Calculated density and band gap of crystals of space group I-42m

For 10 crystals of space group I-42m, we worked out the density and band gap. The method was PBEsol, and the program was GPAW. The table shows the values. With PBEsol, the calculated band gap is usually smaller than the measured one.

| crystal | density (g/cm³) | band gap (eV) |
|---|---|---|
| CdCu2SnS4 | 4.86 | 0.00 |
| MgZn3Te4 | 5.21 | 1.42 |
| CdCu2SnSe4 | 5.82 | 0.00 |
| CdAg2SnSe4 | 5.83 | 0.00 |
| Ag3AsSe4 | 5.87 | 0.00 |
| Hf3TiS8 | 5.93 | 0.62 |
| CdCu2SnTe4 | 6.15 | 0.00 |
| Zr2GeSnO8 | 6.41 | 2.53 |
| Cu2HgGeTe4 | 6.76 | 0.00 |
| Ga4Sn3Pb | 7.57 | 0.00 |

For these crystals, the band gap does not follow the density in any clear way. We can follow one element down its group: CdCu2SnS4 4.86 g/cm³, CdCu2SnSe4 5.82 g/cm³, CdCu2SnTe4 6.15 g/cm³. The density grows from each crystal to the next.